### Calculated values of band gaps for crystals of space group P4/nmm

The following table reports calculated band gaps for 11 crystals of space group P4/nmm, obtained with PBE in FLEUR MaX-R8.1. The mean atomic mass is included for reference and is fixed by the formula, independent of the calculations.

```
crystal  mean atomic mass (u)  band gap (eV)
KMgAs                    46.1           1.12
BaZnPF                   63.2           0.44
ZrSiTe                   82.3           0.00
BaCdSbF                  97.6           0.30
SnClF                    57.7           2.49
BaZnBiF                 107.7           0.00
SrTiN2                   40.9           0.83
MnGaGe                   65.8           0.00
BaZnAsF                  74.2           0.27
NiPt                    126.9           0.00
BaZnSbF                  85.9           0.00
```

In general, the mean atomic mass decreases as the band gap increases, so that a larger band gap mostly goes with a lower mean atomic mass. Comparing BaCdSbF and MnGaGe shows a deviation from this behaviour, since BaCdSbF combines a larger band gap (0.30 eV against 0.00 eV) with a mean atomic mass that is higher (97.6 u against 65.8 u).